For 7 films that contain arsenic, HSE06@PBE calculations in GPAW yield the band gap, ionisation energy and electron affinity shown in the table. A prior PBEsol relaxation fixes the structures used here.

```json
[
  {"crystal": "Al7Sb2As5(110)", "crystal structure": "–", "film": "14 Å, Sb at the surface", "band gap (eV)": 0.9, "ionisation energy (eV)": 5.08, "electron affinity (eV)": 4.214},
  {"crystal": "GaIn3As2P2(010)", "crystal structure": "Cm", "film": "6.2 Å", "band gap (eV)": 1.0, "ionisation energy (eV)": 5.44, "electron affinity (eV)": 4.438},
  {"crystal": "Ga5As3P2(010)", "crystal structure": "Cm", "film": "7.9 Å", "band gap (eV)": 1.7, "ionisation energy (eV)": 5.47, "electron affinity (eV)": 3.782},
  {"crystal": "Al2InAs3(100)", "crystal structure": "I-4m2", "film": "6.2 Å", "band gap (eV)": 0.8, "ionisation energy (eV)": 5.49, "electron affinity (eV)": 4.698},
  {"crystal": "GaAlAs2(11-20)", "crystal structure": "R3m", "film": "6.0 Å", "band gap (eV)": 0.8, "ionisation energy (eV)": 5.54, "electron affinity (eV)": 4.712},
  {"crystal": "Ga2InAs2P(100)", "crystal structure": "Imm2", "film": "4.0 Å", "band gap (eV)": 2.2, "ionisation energy (eV)": 5.62, "electron affinity (eV)": 3.471},
  {"crystal": "Al2BAs3(11-20)", "crystal structure": "P3m1", "film": "3.8 Å", "band gap (eV)": 2.3, "ionisation energy (eV)": 5.86, "electron affinity (eV)": 3.603}
]
```

Crystals with a larger band gap mostly have a smaller electron affinity. One exception is GaIn3As2P2(010) compared with Al7Sb2As5(110). Its band gap is larger (1.0 eV against 0.9 eV), while its electron affinity is larger (4.438 eV against 4.214 eV).